### Crystals that contain thallium: computed formation energy and band gap

Using Quantum ESPRESSO 7.5 at the WC level, we obtain the formation energy and band gap of 7 crystals that contain thallium, listed in the table. The mean atomic mass does not come from the calculations. It follows from the formula.

```
crystal            formation energy (eV/atom)  mean atomic mass (u)  band gap (eV)
TlAgI2 (I4/mcm)                         −0.53                 141.5            1.2
InTlAg2I4 (I422)                        −0.49                 130.3            0.7
Y3TlC (Pm-3m)                           −0.57                  96.6            0.0
Tl2SnCl6 (Fm-3m)                        −1.03                  82.2            2.2
CsTlSnCl6 (F-43m)                       −1.30                  74.3            2.4
Sc3TlC (Pm-3m)                          −0.72                  70.3            0.0
Nb4TlO5F (P4/mmm)                       −2.19                  61.4            0.0
```

Among the crystals, InTlAg2I4 reaches the highest formation energy with −0.49 eV/atom, while Nb4TlO5F shows the lowest formation energy with −2.19 eV/atom. The mean atomic mass and the formation energy tend to move together: where the mean atomic mass is higher, the formation energy is usually higher too. TlAgI2 departs from this tendency. Its mean atomic mass is higher than that of InTlAg2I4 (141.5 u against 130.3 u), but its formation energy is lower (−0.53 eV/atom against −0.49 eV/atom).